Calculations with PBEsol in VASP gave the density of states near the Fermi level, lattice parameter a and net spin moment per atom shown below for 9 crystals of space group P-62m that contain germanium.

```
crystal     DOS within 0.2 eV of the Fermi level (states/eV per atom)  a (Å)  net moment per atom (μB)
Co3W3SiGe2                                                       1.12   5.98                     0.239
CoWGe                                                            1.12   5.99                     0.269
ScFeGe                                                           1.07   6.38                     0.507
LaFeGe                                                           0.94   7.00                     0.802
TiCoGe                                                           0.81   6.09                     0.046
MgFeGe                                                           0.77   6.26                     0.613
Fe6Ge2C                                                          0.76   6.22                     1.307
Fe6Ge2B                                                          0.56   6.23                     1.388
MnPdGe                                                           0.31   7.00                     1.117
```

The net spin moment per atom ranges from 0.046 μB for TiCoGe to 1.388 μB for Fe6Ge2B. Sorting by net spin moment per atom shows a tendency: a larger net spin moment per atom is usually paired with a lower density of states near the Fermi level. CoWGe departs from the tendency relative to TiCoGe: a larger net spin moment per atom (0.269 μB against 0.046 μB) with a higher density of states near the Fermi level (1.12 states/eV per atom against 0.81 states/eV per atom). Mean net spin moment per atom: 0.185 μB for the 3 crystals that contain cobalt, 0.956 μB for the rest.